**Results for crystals of two elements: minimum direct gaps**

We ran AM05 calculations in Elk for 7 crystals of two elements, and the table shows the resulting minimum direct gaps. Structure relaxation was done in an earlier step, using PBEsol. The mean atomic mass is not a calculated result. It follows directly from the formula.

| crystal | mean atomic mass (u) | minimum direct gap (eV) |
|---|---|---|
| SiO2 (Fd-3m) | 20.03 | 5.7 |
| TiO2 (fluorite) | 26.62 | 1.8 |
| Si7Ge (Amm2) | 33.65 | 0.6 |
| ZrO2 (fluorite) | 41.07 | 3.8 |
| BaF2 (fluorite) | 58.44 | 7.2 |
| SnC (P6_3mc) | 65.36 | 1.0 |
| HfO2 (fluorite) | 70.16 | 3.8 |

Of all entries, Si7Ge has the smallest minimum direct gap and BaF2 the largest, at 0.6 eV and 7.2 eV respectively. If you compare minimum direct gap with mean atomic mass row by row, no consistent trend shows up.